### Computed density and volume per atom of selected crystals that contain magnesium

For 10 crystals that contain magnesium, the density and volume per atom given below were obtained from PET-OMat-S calculations performed in UPET 0.3.1. The mean atomic mass is not a result of the calculations but follows directly from the chemical formula.

| crystal | structure | density (g/cm³) | mean atomic mass (u) | volume per atom (Å³) |
|---|---|---|---|---|
| Mg3SiGe2N6 | P31c | 3.84 | 27.53 | 11.9 |
| Mg2TeS | R-3m | 3.91 | 52.07 | 22.1 |
| La6MgIn | Cm | 5.95 | 121.57 | 33.9 |
| MgCd | WC type | 5.16 | 68.36 | 22.0 |
| MgSb2O6 | P4_2/mnm | 5.75 | 40.42 | 11.7 |
| Mg2Zn2TeSeS2 | P1 | 3.76 | 56.26 | 24.8 |
| Mg5CdTe6 | P31m | 3.97 | 83.29 | 34.8 |
| MgZn2S3 | Cmc2_1 | 3.29 | 41.87 | 21.1 |
| MgCrO4 | Cmcm | 3.06 | 23.38 | 12.7 |
| MgO | P6_3/mmc | 2.94 | 20.15 | 11.4 |

The density of La6MgIn, 5.95 g/cm³, is the highest density in the set. At the other end lies MgO, with 2.94 g/cm³. A higher mean atomic mass generally goes with a higher density in this set. Mg2Zn2TeSeS2 and MgSb2O6 run counter to this trend. The mean atomic mass is 56.26 u for Mg2Zn2TeSeS2 and 40.42 u for MgSb2O6, whereas the density is 3.76 g/cm³ and 5.75 g/cm³, so that the density of Mg2Zn2TeSeS2 is lower despite its higher mean atomic mass. That Mg2Zn2TeSeS2 is less dense than MgSb2O6 despite its heavier atoms is explained by the room its atoms occupy: the volume per atom is 24.8 Å³, compared with 11.7 Å³.